# Calculated lattice parameter a, elastic constant C33 and elastic constant C11 of crystals of space group P3m1 that contain nitrogen

We report here the lattice parameter a, elastic constant C33 and elastic constant C11 of 10 crystals of space group P3m1 that contain nitrogen, each calculated with PBE in VASP.

| crystal | a (Å) | C33 (GPa) | C11 (GPa) |
|---|---|---|---|
| ScInPN | 3.836 | 133.2 | 141.84 |
| Ga3As2N | 3.808 | 162.2 | 112.37 |
| Ga3AsPN | 3.743 | 180.9 | 132.88 |
| Al2AsN | 3.552 | 209.7 | 142.82 |
| AlGaPN | 3.533 | 232.4 | 177.46 |
| ScAl2InN4 | 3.334 | 267.8 | 255.90 |
| Al2Ga2PN3 | 3.319 | 278.9 | 252.41 |
| GaAlN2 | 3.172 | 367.4 | 348.93 |
| Al2GaBN4 | 3.027 | 502.4 | 292.60 |
| AlInB2N4 | 2.958 | 594.8 | 248.35 |

With few exceptions, the elastic constant C11 is lower where the lattice parameter a is larger. For ScAl2InN4 and AlInB2N4, the trend does not hold: the lattice parameter a is 3.334 Å for ScAl2InN4 and 2.958 Å for AlInB2N4, whereas the elastic constant C11 is 255.90 GPa and 248.35 GPa, respectively, so the elastic constant C11 of ScAl2InN4 is higher. At 348.93 GPa, the elastic constant C11 of GaAlN2 is the highest in the table. That of Ga3As2N, 112.37 GPa, is the lowest.